# Computed substitution energy and change in volume per atom of selected point defects in crystals that contain nitrogen

For 11 point defects in crystals that contain nitrogen, the substitution energy and change in volume per atom were calculated with MACE-MPA-0 using MACE, and the results are given below.

| crystal | crystal structure | defect | substitution energy (eV) | change in volume (%) |
|---|---|---|---|---|
| Ge3N4 | I-43d | Se-doped, cell of 28 atoms | 2.31 | 5.54 |
| Nb4N3 | I4/mmm | S-doped, cell of 35 atoms | 2.24 | 2.82 |
| Zr3CN2 | P-3m1 | Pb-doped, cell of 24 atoms | 6.14 | 2.64 |
| GaAlN2 | Cm | In-doped, cell of 36 atoms | 3.31 | 2.26 |
| Th2SbN2 | I4/mmm | Sn-doped, −2% biaxial strain in the (001) plane, cell of 25 atoms | 0.65 | 0.61 |
| Hf3N4 | I-43d | Te-doped, cell of 56 atoms | 8.14 | 0.42 |
| Al2GaN3 | P3m1 | O-doped, cell of 48 atoms | -2.08 | 0.34 |
| Si3Ge3N8 | P-6 | O-doped, cell of 42 atoms | -1.89 | 0.31 |
| Mg2SiSnN4 | I-4 | O-doped, cell of 32 atoms | -2.71 | 0.15 |
| Al3InN4 | P3m1 | Ti-doped, cell of 32 atoms | -3.57 | -1.53 |
| InN | wurtzite | Ga-doped, cell of 36 atoms | -0.88 | -1.80 |

The change in volume per atom of Se-doped Ge3N4, 5.54 %, is the largest value in the table, and that of Ga-doped InN, -1.80 %, is the smallest. The substitution energy and the change in volume per atom tend to rise together: a higher substitution energy usually goes with a larger change in volume per atom. Te-doped Hf3N4 and S-doped Nb4N3 break the pattern. The substitution energy is 8.14 eV for Te-doped Hf3N4 and 2.24 eV for S-doped Nb4N3, yet the change in volume per atom of Te-doped Hf3N4, 0.42 %, is smaller than the 2.82 % of S-doped Nb4N3. The energies listed are for neutral defects, taking the pure elements as the source and sink of atoms.